For 10 silicon vacancies, the table gives the outward shift of the neighbours, defect formation energy and gap between filled and empty levels as calculated with PBEsol in GPAW 26.7.0.

| crystal | crystal structure | defect | mean outward shift of neighbours (Å) | defect formation energy (eV) | gap between filled and empty levels (eV) |
|---|---|---|---|---|---|
| MgSiN2 | I-42d | Si vacancy, cell of 31 atoms | 0.33 | 11.8 | 0.23 |
| Si3N4 | P31c | Si vacancy (site 1 of 2), cell of 27 atoms | 0.47 | 9.8 | 0.65 |
| Si4SnC5 | P3m1 | Si vacancy (site 2 of 4), cell of 39 atoms | 0.26 | 6.9 | 0.03 |
| Si5SnC6 | Cm | Si vacancy (site 3 of 5), cell of 23 atoms | 0.39 | 6.8 | 0.10 |
| Si2P2S | Cmc2_1 | Si vacancy, cell of 29 atoms | 0.06 | 3.0 | 0.43 |
| Si5Ge7 | Cm | Si vacancy (site 1 of 5), cell of 35 atoms | -0.31 | 2.6 | 0.00 |
| SiGe5 | P-3m1 | Si vacancy, cell of 35 atoms | -0.38 | 2.5 | 0.00 |
| Si4Ge7Sn | P3m1 | Si vacancy (site 4 of 4), cell of 35 atoms | -0.40 | 2.2 | 0.00 |
| Si2Ge3Sn | I-4m2 | Si vacancy, cell of 29 atoms | -0.43 | 2.1 | 0.00 |
| W2MoSi6 | C222 | Si vacancy (next to 3 Mo, 5 Si and 2 W), cell of 35 atoms | -0.06 | 1.4 | 0.00 |

Where the gap between filled and empty levels is larger, the outward shift of the neighbours is mostly larger too. An exception is the Si vacancy in Si2P2S: its gap between filled and empty levels is larger than that of the Si vacancy in Si5SnC6 (0.43 eV against 0.10 eV), yet its outward shift of the neighbours is smaller (0.06 Å against 0.39 Å). Energies are for neutral defects whose atoms are exchanged with the pure elements.